### Calculated change in volume per atom and maximum gap near the Fermi level of point defects in crystals that contain indium

For 9 point defects in crystals that contain indium, the table gives change in volume per atom and maximum gap near the Fermi level as calculated with PBEsol in the unnamed code.

```
crystal      crystal structure                      defect  change in volume (%)  max. gap near the Fermi level (eV)
Li2In2SeS3                  C2                      25% Sn                 1.499                                 1.2
GaIn4P5                    R3m  Zn-doped, cell of 30 atoms                −1.965                                 0.5
ScIn3S6                     R3  Se-doped, cell of 30 atoms                 0.832                                 1.3
In2S3                     R-3c   Y-doped, cell of 30 atoms                 1.128                                 0.7
Al5In2Sb6As                 Cm  Ga-doped, cell of 28 atoms                −0.139                                 0.5
Al3In2As5                 Imm2  Hg-doped, cell of 30 atoms                −0.226                                 0.5
Sc2GaIn2N5                 R3m   C-doped, cell of 40 atoms                 0.572                                 0.7
Li2ScInO4                I-4m2  Zn-doped, cell of 32 atoms                 1.942                                 2.3
Sc2InN3                  P-3m1  Cd-doped, cell of 48 atoms                 0.203                                 0.8
```

Of all entries, Zn-doped Li2ScInO4 has the largest change in volume per atom (1.942 %) and Zn-doped GaIn4P5 the smallest (−1.965 %). As a rule, where the change in volume per atom is larger, the maximum gap near the Fermi level is larger too. Compare Y-doped In2S3 with Cd-doped Sc2InN3: change in volume per atom 1.128 % against 0.203 %, maximum gap near the Fermi level 0.7 eV against 0.8 eV. The change in volume per atom of Y-doped In2S3 is larger, and still its maximum gap near the Fermi level is smaller. The 3 crystals that contain sulfur have a mean change in volume per atom of 1.153 %, the others one of 0.064 %.